Computed Poisson's ratio, formation energy, transverse speed of sound and bulk modulus in a set of crystals of space group Imm2 that contain arsenic

Calculations with PET-OMAD-S in UPET 0.3.1 gave the Poisson's ratio, formation energy, transverse speed of sound and bulk modulus of 13 crystals of space group Imm2 that contain arsenic, which are collected in the table.

```
crystal,Poisson's ratio,formation energy (eV/atom),transverse speed of sound (km/s),bulk modulus (GPa)
GaIn2Sb2As,0.30,-0.1117,1.951,45.4
In3SbAs2,0.30,-0.1474,2.007,48.1
In3As2P,0.29,-0.1978,2.254,56.2
Al2In3As5,0.29,-0.2805,2.381,58.0
Ga2InAs3,0.28,-0.2641,2.365,58.7
Ga3As2P,0.26,-0.3395,2.812,69.1
Al2InAsP2,0.29,-0.4037,3.072,71.9
Al3As2P,0.28,-0.4749,3.375,72.2
Al2BAs2P,0.26,-0.2124,3.717,87.8
In2B3As5,0.26,0.1391,2.967,88.8
AlB4Sb2As3,0.21,0.1920,3.675,100.3
TaNbBiAs,0.31,-0.1222,2.324,142.8
Nb2AsP,0.28,-0.9168,3.388,166.7
```

As a tendency, the crystals whose Poisson's ratio is higher show a lower transverse speed of sound. Compared with Ga2InAs3, Al2InAsP2 has a higher Poisson's ratio, 0.29 against 0.28. Its transverse speed of sound, however, is higher: 3.072 km/s against 2.365 km/s. The tendency is broken by Al3As2P and Ga3As2P as well. The Poisson's ratio is higher for Al3As2P (0.28) than for Ga3As2P (0.26), while the transverse speed of sound of Al3As2P (3.375 km/s) is higher than the transverse speed of sound of Ga3As2P (2.812 km/s). Among these crystals the transverse speed of sound is highest for Al2BAs2P (3.717 km/s) and lowest for GaIn2Sb2As (1.951 km/s). The series Al3As2P 3.375 km/s, Ga3As2P 2.812 km/s, In3As2P 2.254 km/s replaces one element by the next heavier member of its group each time. The transverse speed of sound decreases at every step.